### Maximum atomic spin moment, surface energy and density of states near the Fermi level across a set of films with (001) faces

For 10 films with (001) faces, the table gives the maximum atomic spin moment, surface energy and density of states near the Fermi level obtained from PBEsol calculations in Quantum ESPRESSO.

\begin{tabular}{lrrrrr}
\hline
crystal & crystal structure & film & max. spin moment of an atom (μB) & surface energy (J/m²) & DOS within 0.2 eV of the Fermi level (states/eV per atom) \\
\hline
MnAu2(001) & I4/mmm & 8.6 Å & 3.99 & 1.630 & 0.565 \\
FeB(001) & Cmcm & 7.4 Å & 1.63 & 3.450 & 0.790 \\
Mg2MnB6(001) & C2/m & 18.4 Å & 2.38 & 1.959 & 0.319 \\
TiAu2(001) & I4/mmm & 16.9 Å & 0.30 & 1.985 & 0.935 \\
Na2CdFeAs2(001) & P-4m2 & 14.4 Å & 2.98 & 0.232 & 0.709 \\
MnAl12(001) & Im-3 & 3.7 Å & 2.53 & 1.302 & 0.546 \\
CoNi(001) & Fd-3m & 6.9 Å & 1.90 & 2.813 & 1.280 \\
FeCo(001) & Imma & 15.9 Å & 2.84 & 2.613 & 0.738 \\
Fe2CoPd(001) & Cmcm & 6.1 Å & 3.04 & 2.170 & 0.981 \\
Co(001) & fcc & 15.6 Å & 1.88 & 2.958 & 1.135 \\
\hline
\end{tabular}

At 3.450 J/m², the surface energy of FeB(001) is the highest in the set. That of Na2CdFeAs2(001), 0.232 J/m², is the lowest. In general, a higher density of states near the Fermi level goes with a higher surface energy in this table.

The tendency does not hold for Na2CdFeAs2(001) and Mg2MnB6(001). Of the two, Na2CdFeAs2(001) has the higher density of states near the Fermi level (0.709 states/eV per atom against 0.319 states/eV per atom), while its surface energy is lower: 0.232 J/m² against 1.959 J/m². Another exception is TiAu2(001) compared with FeCo(001). Although the density of states near the Fermi level of TiAu2(001) is higher (0.935 states/eV per atom versus 0.738 states/eV per atom), its surface energy (1.985 J/m²) is lower than that of FeCo(001) (2.613 J/m²). On average, the surface energy is 2.639 J/m² for the 4 crystals that contain cobalt and 1.760 J/m² for the rest.